Crystals of space group Pmmn that contain nitrogen: calculated lattice parameter a and lattice parameter b

This table holds calculated values, not measured ones: the lattice parameter a and lattice parameter b of 10 crystals of space group Pmmn that contain nitrogen, obtained with PBEsol in Quantum ESPRESSO 7.5.

```
crystal,a (Å),b (Å)
HfTiN2,3.0951,4.375
ScInN2,3.2404,4.564
Hf2CN,3.2263,4.544
Al2RuN3,2.8720,4.148
ScGaN2,3.0796,4.431
Nb2CN,3.1266,4.395
Zr2CN,3.2639,4.603
Ti2CN,3.0022,4.243
ZrHfN2,3.1426,5.415
ZrTiN2,3.0973,4.413
```

The lattice parameter b ranges from 4.148 Å for Al2RuN3 to 5.415 Å for ZrHfN2. On the whole, the lattice parameter b is larger where the lattice parameter a is larger, though not in every case. The tendency does not hold for ScInN2 and ZrHfN2. The lattice parameter a of ScInN2 is 3.2404 Å and that of ZrHfN2 is 3.1426 Å, but the lattice parameter b of ScInN2, 4.564 Å, is smaller than the 5.415 Å of ZrHfN2. Averaged over the 3 crystals that contain zirconium, the lattice parameter b is 4.810 Å, compared with 4.386 Å for the remaining crystals.